**Films with (001) faces and their calculated work function and surface energy**

For 17 films with (001) faces, the table gives the work function and surface energy as obtained from PBEsol calculations carried out with Quantum ESPRESSO.

| crystal | crystal structure | film | work function (eV) | surface energy (J/m²) |
|---|---|---|---|---|
| NaTl(001) | Fd-3m | 3.7 Å | 2.8 | 0.371 |
| Al2Co(001) | I4/mmm | 8.3 Å | 3.4 | 1.834 |
| SrSi2(001) | P4_132 | 4.9 Å | 3.4 | 0.923 |
| Hf2TiN3(001) | Immm | 14.0 Å | 3.6 | 3.121 |
| Ta(001) | bcc | 4.9 Å | 3.8 | 2.753 |
| In(001) | I4/mmm | 4.3 Å | 3.9 | 0.592 |
| ZrSi(001) | Pnma | 10.6 Å | 3.9 | 2.530 |
| SnC(001) | rock salt | 9.5 Å | 4.2 | 0.797 |
| FeNi(001) | C2/m | 4.3 Å | 4.3 | 2.764 |
| Al(001) | fcc | 6.0 Å | 4.4 | 1.121 |
| NiSi(001) | P2_13 | 11.2 Å | 4.8 | 1.056 |
| VO2(001) | rutile | 5.6 Å | 4.8 | 1.245 |
| CoNiSi2(001) | P2_1 | 4.4 Å | 4.8 | 1.593 |
| Pd(001) | Fd-3m | 8.4 Å | 5.0 | 1.803 |
| PdP2(001) | C2/c | 9.9 Å | 5.1 | 1.664 |
| Ir(001) | fcc | 9.6 Å | 5.7 | 3.340 |
| PbO2(001) | rutile | 8.5 Å | 6.5 | 1.330 |

The work function ranges from 2.8 eV for NaTl(001) to 6.5 eV for PbO2(001). The work function does not follow the surface energy in any recognisable way here. With 1.834 J/m² and 1.803 J/m², Al2Co(001) and Pd(001) are close in surface energy, yet their work function is 3.4 eV and 5.0 eV respectively.